# Minimum direct gap, density and volume per atom of crystals with the Heusler structure

This report covers 8 crystals with the Heusler structure. Their minimum direct gap, density and volume per atom were obtained from r2SCAN calculations carried out with VASP. Unlike the other columns, the mean atomic mass needs no calculation. It follows from the formula.

| crystal | mean atomic mass (u) | minimum direct gap (eV) | density (g/cm³) | volume per atom (Å³) |
|---|---|---|---|---|
| NaLi2P | 17.0 | 3.2 | 1.88 | 15.00 |
| NaLi2As | 27.9 | 2.5 | 2.86 | 16.21 |
| KNa2Sb | 51.7 | 1.4 | 2.97 | 28.95 |
| CsK2Bi | 105.0 | 1.0 | 4.11 | 42.47 |
| CsNa2Bi | 97.0 | 0.6 | 4.68 | 34.38 |
| Ca2AuSb | 99.7 | 0.5 | 6.28 | 26.36 |
| Li2TlSb | 85.0 | 0.5 | 6.49 | 21.76 |
| Sr2AuSb | 123.5 | 1.1 | 6.68 | 30.70 |

Among these crystals, NaLi2P has the smallest volume per atom, 15.00 Å³, while CsK2Bi has the largest volume per atom, 42.47 Å³. The volume per atom and the mean atomic mass broadly move together here. Where the volume per atom is larger, the mean atomic mass is mostly higher too. An example that breaks the trend is KNa2Sb, which has a larger volume per atom than Ca2AuSb (28.95 Å³ and 26.36 Å³) but a mean atomic mass that is lower (51.7 u and 99.7 u). If we split the table into the 3 crystals that contain lithium and the rest, the mean volume per atom comes out at 17.66 Å³ and 32.57 Å³ respectively.